## Elastic constant C11 and shear modulus in a set of crystals of space group P3m1

The following table contains calculated values: the elastic constant C11 and shear modulus of 7 crystals of space group P3m1, obtained with r2SCAN+rVV10 in VASP.

```
crystal,C11 (GPa),shear modulus (GPa)
Ga3AsP2,167.7,54.40
PtSnS4,166.2,26.31
Al3AsP2,162.9,49.34
PtSnSe2S2,153.2,25.01
GeSeS,151.9,24.48
In3AsP2,117.6,32.38
PbI2,26.1,6.75
```

Ga3AsP2 shows the highest shear modulus in the table (54.40 GPa), while the lowest belongs to PbI2 (6.75 GPa). In general, a higher shear modulus goes together with a higher elastic constant C11. In3AsP2 and PtSnSe2S2 form an exception: with shear modulus values of 32.38 GPa and 25.01 GPa, the elastic constant C11 of In3AsP2 (117.6 GPa) is lower than that of PtSnSe2S2 (153.2 GPa).